### Computed band gap, volume per atom and density for crystals of space group P6_3mc that contain antimony

Below are the band gap, volume per atom and density for 10 crystals of space group P6_3mc that contain antimony. I computed every value with PBEsol in VASP 6.6.1.

```
crystal	band gap (eV)	volume per atom (Å³)	density (g/cm³)
NaLi2Sb	0.78	22.553	2.9
KMgSb	0.58	38.800	2.6
KBeSb	0.56	30.112	3.1
LiZnSb	0.37	19.826	5.4
KZnSb	0.30	34.404	3.6
Ga2InSb3	0.00	30.623	5.6
NaSnSb	0.00	31.003	4.7
ScTaSbP	0.00	19.252	8.2
KCdSb	0.00	38.359	3.9
KHgSb	0.00	38.731	5.2
```

I see a tendency for the density to be lower where the band gap is larger. One exception is LiZnSb: its band gap is larger than that of KCdSb (0.37 eV against 0.00 eV), yet its density is higher (5.4 g/cm³ against 3.9 g/cm³). PBEsol tends to give band gaps smaller than the measured values.